Calculated Fermi velocity, degree of spin polarisation near the Fermi level and net spin moment per atom of crystals that contain iridium

The 10 crystals that contain iridium in the following table are characterised by their Fermi velocity, degree of spin polarisation near the Fermi level and net spin moment per atom, each value being the result of a calculation with WC in FLEUR MaX-R8.1. All structures had first been relaxed with PBE, and the present calculations were carried out on these relaxed structures.

| crystal | structure | mean Fermi velocity (×10⁵ m/s) | degree of spin polarisation (%) | net moment per atom (μB) |
|---|---|---|---|---|
| Mn2FeIr | Heusler | 3.079 | 81.6 | 1.76 |
| TiAl2Ir | I4/mmm | 2.707 | 78.6 | 0.33 |
| Co3Ir | Cmmm | 2.939 | 40.9 | 1.28 |
| Co2NiIr | P4/mmm | 2.577 | 33.7 | 0.99 |
| Co3Ir | P-6m2 | 2.788 | 13.1 | 1.33 |
| CoIr | R-3m | 3.832 | 10.2 | 0.79 |
| IrRu | CsCl type | 3.126 | 9.1 | 0.50 |
| FePt2Ir | Heusler | 2.966 | 7.3 | 0.78 |
| CoIr2Ru | C2/m | 4.163 | 6.2 | 0.31 |
| Ni2CuIr | Pmmm | 1.989 | 5.2 | 0.12 |

Among these crystals the net spin moment per atom is largest for Mn2FeIr, at 1.76 μB, and smallest for Ni2CuIr, at 0.12 μB. The degree of spin polarisation near the Fermi level and the net spin moment per atom tend to go together: where the degree of spin polarisation near the Fermi level is higher, the net spin moment per atom is mostly larger as well. The tendency does not hold everywhere. Compared with Co3Ir (P-6m2), TiAl2Ir has the higher degree of spin polarisation near the Fermi level (78.6 % against 13.1 %) but a net spin moment per atom that is smaller, 0.33 μB against 1.33 μB.